We calculated the transverse speed of sound, minimum optical phonon frequency and lattice parameter a of 10 crystals of space group P4/mmm that contain carbon. The method was r2SCAN. The calculations ran in the unnamed plane-wave code. Unlike the other values, the mean atomic mass is fixed by the formula.

| crystal | transverse speed of sound (km/s) | min. optical phonon at Γ (cm⁻¹) | a (Å) | mean atomic mass (u) |
|---|---|---|---|---|
| TiVC2 | 6.3 | 280.98 | 2.997 | 30.7 |
| Ti4CN3 | 6.3 | 206.03 | 3.008 | 30.7 |
| TiAlC2 | 5.4 | 239.16 | 3.037 | 24.7 |
| HfTiC2 | 4.6 | 220.13 | 3.187 | 62.6 |
| ZrHfCN | 4.4 | 184.59 | 3.268 | 73.9 |
| HfNbCN | 4.2 | 171.60 | 3.176 | 74.4 |
| HfTa3C4 | 4.0 | 116.56 | 3.182 | 96.2 |
| HfTiPC | 4.0 | -116.96 | 3.484 | 67.3 |
| HfTiAsC | 3.6 | -175.17 | 3.577 | 78.3 |
| ZrHfAsC | 3.5 | -75.35 | 3.602 | 89.2 |

The mean transverse speed of sound is 4.0 km/s for the 7 crystals that contain hafnium. It is 6.0 km/s for the others. Crystals with a higher minimum optical phonon frequency mostly have a higher transverse speed of sound as well. An exception is TiAlC2. Its minimum optical phonon frequency of 239.16 cm⁻¹ is higher than the 206.03 cm⁻¹ of Ti4CN3. Its transverse speed of sound of 5.4 km/s is lower than the 6.3 km/s of Ti4CN3. Check the phonon table for negative frequencies. Each one stands for an imaginary frequency. Their presence means that this form of the structure is not stable. These calculations do not settle whether each crystal can be made. Several may exist only on paper.